## Calculated mean nearest-neighbour distance and density of crystals of three elements

The following table holds calculated mean nearest-neighbour distance and density for 14 crystals of three elements. The calculations used PET-OMat-S and were run in UPET. Unlike the other columns, the mean atomic mass is taken from the formula, not from the calculations.

\begin{tabular}{lrrr}
\hline
crystal & mean atomic mass (u) & mean nearest-neighbour distance (Å) & density (g/cm³) \\
\hline
Ga3InSb4 (R3m) & 101.38 & 2.710 & 5.319 \\
OsSbS (P2\_1/c) & 114.68 & 2.444 & 10.034 \\
ScTiN2 (R-3m) & 30.21 & 2.166 & 4.810 \\
Sn5Te4S (I4/mmm) & 113.60 & 3.061 & 6.008 \\
MnPd2Ru (Pmmm) & 92.21 & 2.708 & 10.453 \\
ZrWN2 (Imm2) & 75.77 & 2.209 & 11.216 \\
AlInAs2 (P3m1) & 72.91 & 2.540 & 4.577 \\
Cu2GeS3 (Cc) & 49.32 & 2.269 & 4.362 \\
FeNi3B4 (Pm) & 34.40 & 1.953 & 7.150 \\
ZrHfN2 (P4mm) & 74.43 & 2.255 & 10.389 \\
Co5Si3Ge2 (P4/mmm) & 52.42 & 2.423 & 7.546 \\
NaTaO3 (cubic perovskite) & 50.39 & 2.155 & 6.638 \\
Ba3SrO4 (Pm-3m) & 70.45 & 2.765 & 5.533 \\
CoCuAg2 (Pmm2) & 84.55 & 2.677 & 9.507 \\
\hline
\end{tabular}

No crystal here exceeds Sn5Te4S in mean nearest-neighbour distance, and none falls below FeNi3B4. As a tendency, the mean nearest-neighbour distance is larger in those crystals whose mean atomic mass is higher. Compare OsSbS and Ba3SrO4: the first has the higher mean atomic mass, 114.68 u against 70.45 u, but its mean nearest-neighbour distance is smaller, 2.444 Å against 2.765 Å. Likewise, ZrWN2 has the higher mean atomic mass when compared with Co5Si3Ge2 (75.77 u against 52.42 u), but the mean nearest-neighbour distance of ZrWN2, 2.209 Å, is smaller than that of Co5Si3Ge2, 2.423 Å.